# Crystals that contain oxygen: density, mean nearest-neighbour distance and band gap

For 15 crystals that contain oxygen, the table gives the density, mean nearest-neighbour distance and band gap as calculated with LDA in GPAW. The mean atomic mass is not a calculated result. It follows from the formula.

```
crystal	structure	density (g/cm³)	mean nearest-neighbour distance (Å)	mean atomic mass (u)	band gap (eV)
Na2SO4	Fddd	2.8	1.71	20.29	5.3
ScPO4	I4_1/amd	3.8	1.64	23.32	4.8
Ca2TaGaO6	I4/m	6.3	2.04	42.68	4.4
LiNbO3	R3c	4.8	1.89	29.57	3.7
YTaSiGeO8	I-4	6.9	1.78	41.55	3.5
Ca2GeO4	I4/mmm	4.5	1.96	30.97	3.4
ZrO2	fluorite	6.5	2.17	41.07	3.4
Ba2ZrHfO6	P4/mmm	7.5	2.24	64.04	3.3
TaAlO4	P-4m2	7.9	1.89	45.32	3.1
LaVO4	I4_1/amd	4.9	1.81	42.31	3.0
Sr2InSbO6	P4/mmm	6.4	2.12	50.78	0.2
ScFeAsO	P4/nmm	6.1	2.17	47.93	0.0
TiNbPb2O6	P4/mmm	8.8	2.11	65.12	0.0
CuPbO2	P4/mmm	9.7	2.10	75.69	0.0
Ba2HfNbO6	P4/mmm	7.8	2.19	64.21	0.0
```

The mean atomic mass and the mean nearest-neighbour distance tend to rise together. TaAlO4 and ZrO2 run against this tendency. TaAlO4 has the higher mean atomic mass, 45.32 u against 41.07 u, but its mean nearest-neighbour distance, 1.89 Å, is smaller than the 2.17 Å of ZrO2. The mean atomic mass is almost equal for YTaSiGeO8 and ZrO2, at 41.55 u and 41.07 u. Their mean nearest-neighbour distance differs clearly: 1.78 Å against 2.17 Å.